The values in the following table are the defect formation energy and maximum gap near the Fermi level of 6 point defects in crystals that contain aluminium. I obtained them from LDA calculations carried out in SIESTA.

```
crystal    crystal structure                                      defect  defect formation energy (eV)  max. gap near the Fermi level (eV)
Al6As5P                   Cm  As vacancy (site 1 of 5), cell of 23 atoms                          3.86                                 0.2
AlGa4As5                  Cm  As vacancy (site 5 of 5), cell of 29 atoms                          3.51                                 0.5
ScAlN2                 P-6m2                Sc vacancy, cell of 47 atoms                          9.98                                 2.1
AlCl3                      –         Cl vacancy, sheet, cell of 31 atoms                          2.00                                 2.7
TaAlSi2O8              I-4m2            O interstitial, cell of 25 atoms                          1.65                                 3.1
AlF3               ReO3 type                Al vacancy, cell of 31 atoms                         18.52                                 7.2
```

Sorting the crystals by defect formation energy brings no clear order into their maximum gap near the Fermi level.

The defect energies are for neutral defects, with atoms exchanged with the pure elements.